**Minimum optical phonon frequency, maximum zone-centre phonon frequency without LO shift and lattice parameter a for crystals of space group P-4m2: calculated values**

The table below gives the minimum optical phonon frequency, maximum zone-centre phonon frequency without LO shift and lattice parameter a of 8 crystals of space group P-4m2, as calculated with PBE+D3 in VASP.

```
crystal  min. optical phonon at Γ (cm⁻¹)  max. phonon at Γ, no LO shift (cm⁻¹)  a (Å)
Hg2TeS                              10.9                                 210.0   4.42
Cd2TeS                              37.5                                 233.9   4.40
SiGeSn2                             56.6                                 317.5   4.33
In2AsP                              56.5                                 290.0   4.26
Al2SbP                              95.4                                 381.1   4.12
Zn2TeS                              71.3                                 264.4   4.08
GaAlAs2                             84.5                                 364.8   4.04
GaAlP2                             118.7                                 432.9   3.87
```

Where the minimum optical phonon frequency is higher, the maximum zone-centre phonon frequency without LO shift is mostly higher too. An exception is seen with Zn2TeS and SiGeSn2: Zn2TeS has the higher minimum optical phonon frequency (71.3 cm⁻¹ against 56.6 cm⁻¹), yet its maximum zone-centre phonon frequency without LO shift (264.4 cm⁻¹) is lower than that of SiGeSn2 (317.5 cm⁻¹). Averaged over the 3 crystals that contain aluminium, the minimum optical phonon frequency comes to 99.5 cm⁻¹. The other crystals give a mean of 46.6 cm⁻¹. The minimum optical phonon frequency is highest for GaAlP2 (118.7 cm⁻¹) and lowest for Hg2TeS (10.9 cm⁻¹).